Here are 14 crystals that contain lanthanum with their shear moduli. None of these numbers were measured. They come from PBE calculations run in the unnamed code. The mean atomic mass is not a calculated result. It follows directly from each formula.

```
crystal,mean atomic mass (u),shear modulus (GPa)
La4Bi3Sb (Pm-3m),163.0,26.5
La4BiSb3 (Pm-3m),141.2,28.0
LaLuAl2O6 (P-3m1),46.4,62.8
La2FeBiO6 (R-3),63.9,39.1
KLaHf2O6 (P4/mmm),63.1,90.2
La2Si3N4O3 (P-42_1m),38.8,81.3
LaZn (CsCl type),102.1,25.0
LaAs (P6_3/mmc),106.9,11.9
KLaZrSnO6 (I4/mmm),48.4,82.9
La2YAl3O9 (P4/mmm),39.4,129.5
Cs3La3Si2Br4 (Cc),99.3,6.7
LaB5C (P4mm),29.3,131.5
KLaSn2O6 (Fm-3m),51.1,86.8
LaGd3O6 (Pm),70.7,37.0
```

- LaB5C has the highest shear modulus in the table, at 131.5 GPa. Cs3La3Si2Br4 has the lowest, at 6.7 GPa.
- As a rule, the mean atomic mass goes down as the shear modulus goes up. It is a tendency, not a law.
- Not every crystal fits. La4Bi3Sb has a higher shear modulus than Cs3La3Si2Br4, 26.5 GPa against 6.7 GPa. Yet its mean atomic mass is higher, 163.0 u against 99.3 u.
- On average, the shear modulus is 76.2 GPa for the 8 crystals that contain oxygen, and 38.3 GPa for the others.